### Calculated minimum direct gaps of crystals of space group C222

Using VASP 6.6.1, the minimum direct gaps were calculated at the HSE06 level for 12 crystals of space group C222, and the values are summarised in the following table. The crystal structures used in these calculations had previously been relaxed with PBE. The mean atomic mass is not a calculated quantity but follows directly from the chemical formula.

\begin{tabular}{lrr}
\hline
crystal & minimum direct gap (eV) & mean atomic mass (u) \\
\hline
Cd2HgTe3 & 0.8 & 134.7 \\
WMo2Si6 & 1.1 & 60.5 \\
ZrHf2TiO8 & 4.5 & 52.0 \\
Hf3TiO8 & 4.6 & 59.3 \\
Ti2CO6 & 4.7 & 22.6 \\
Si2SnO6 & 5.0 & 30.1 \\
Ti2SnO6 & 5.1 & 34.5 \\
Ge2CO6 & 5.2 & 28.1 \\
ZrHfSi2O8 & 5.3 & 37.8 \\
GeC2O6 & 6.1 & 21.4 \\
Zr2GeO6 & 6.2 & 39.0 \\
Si2CO6 & 7.8 & 18.2 \\
\hline
\end{tabular}

The mean atomic mass broadly decreases as the minimum direct gap increases across the table. Zr2GeO6 and Ti2CO6 depart from this pattern: with 6.2 eV against 4.7 eV, Zr2GeO6 has the larger minimum direct gap, yet its mean atomic mass of 39.0 u is higher than the 22.6 u found for Ti2CO6. The 4 crystals that contain carbon have a mean minimum direct gap of 6.0 eV, compared with 4.1 eV for the remainder.